## Young's modulus, lattice parameter a and elastic constant C11 of crystals of space group P3m1

The table lists 9 crystals of space group P3m1 with their Young's modulus, lattice parameter a and elastic constant C11. We calculate all values with SevenNet-l3i5+D3(BJ) in SevenNet 0.13.0.

| crystal | Young's modulus (GPa) | a (Å) | C11 (GPa) |
|---|---|---|---|
| CuAgI2 | 19 | 4.3264 | 44 |
| LaAgTeO | 29 | 4.2296 | 72 |
| Ga4TeSe2S | 29 | 3.7991 | 62 |
| Zn2PBr | 35 | 3.9644 | 84 |
| MgHgS2 | 41 | 4.0988 | 75 |
| TiSnSe2S2 | 48 | 3.6065 | 109 |
| HfSeS | 63 | 3.6551 | 118 |
| AlIn3N4 | 151 | 3.4380 | 224 |
| Si5PbC6 | 260 | 3.1534 | 354 |

Crystals with a higher Young's modulus mostly have a higher elastic constant C11 as well. An exception is MgHgS2 against Zn2PBr. Its Young's modulus is higher (41 GPa against 35 GPa), yet its elastic constant C11 is lower (75 GPa against 84 GPa). The elastic constant C11 ranges from 44 GPa for CuAgI2 to 354 GPa for Si5PbC6.